We calculate the minimum direct gap and electron affinity of 12 films that contain arsenic with PBE in CP2K 2026.2, and the following table reports the results.

| crystal | crystal structure | film | minimum direct gap (eV) | electron affinity (eV) |
|---|---|---|---|---|
| CaCd2As2(11-20) | P-3m1 | 6.7 Å | 0.19 | 4.22 |
| InAs(110) | zinc blende | 13.1 Å | 0.48 | 4.35 |
| K2Sn2SbAs(11-20) | P3m1 | 6.5 Å | 0.55 | 2.82 |
| GaAs(110) | zinc blende | 6.1 Å | 0.98 | 4.63 |
| Al3As2N(100) | I-4m2 | 3.8 Å | 1.05 | 3.74 |
| In5AsP4(100) | Imm2 | 8.5 Å | 1.13 | 4.09 |
| Al4AsP3(11-20) | R3m | 9.8 Å | 1.17 | 4.77 |
| AlGa4As5(010) | Cm | 8.2 Å | 1.30 | 3.78 |
| BAs(110) | zinc blende | 10.1 Å | 1.67 | 4.53 |
| GaInAs2(11-20) | R3m | 4.2 Å | 1.72 | 3.54 |
| AlGa2In2As5(11-20) | R3m | 4.2 Å | 1.79 | 3.68 |
| Mg2As2O7(110) | C2/m | 15.5 Å | 2.96 | 4.69 |

Among these crystals, Al4AsP3(11-20) has the largest electron affinity, 4.77 eV, and K2Sn2SbAs(11-20) the smallest, 2.82 eV. The data reveal no systematic link between the minimum direct gap and the electron affinity.